## Table of substitution energy, maximum atomic spin moment and maximum gap near the Fermi level for point defects in crystals that contain germanium

Listed here are 6 point defects in crystals that contain germanium with their substitution energy, maximum atomic spin moment and maximum gap near the Fermi level. These are calculated values, obtained with PBEsol in VASP, not measurements.

```
crystal    crystal structure                      defect  substitution energy (eV)  max. spin moment of an atom (μB)  max. gap near the Fermi level (eV)
Hf2GeO6                 C222  In-doped, cell of 36 atoms                       3.8                              0.14                                 4.1
LiTaGeO5                C2/c  Ga-doped, cell of 32 atoms                       1.8                              0.18                                 3.8
ZrHfGe2O8               P422   Y-doped, cell of 48 atoms                       1.9                              0.04                                 3.7
GeO2                  P3_121  Bi-doped, cell of 27 atoms                       3.4                              0.18                                 1.9
TlAgGeF6               F-43m   V-doped, cell of 36 atoms                      -1.6                              0.97                                 1.5
Ca4GeN4               P2_1/c  Al-doped, cell of 36 atoms                      -0.1                              0.14                                 1.4
```

As a rule, crystals with a higher substitution energy also have a larger maximum gap near the Fermi level, though the tendency is not strict. Bi-doped GeO2 and Ga-doped LiTaGeO5 show an exception. The substitution energy is higher for Bi-doped GeO2 (3.4 eV, against 1.8 eV for Ga-doped LiTaGeO5), yet the maximum gap near the Fermi level of Bi-doped GeO2 is smaller: 1.9 eV against 3.8 eV. The highest substitution energy in the table belongs to In-doped Hf2GeO6 (3.8 eV). The lowest substitution energy belongs to V-doped TlAgGeF6 (-1.6 eV). These energies describe neutral defects, where atoms are exchanged with the pure elements.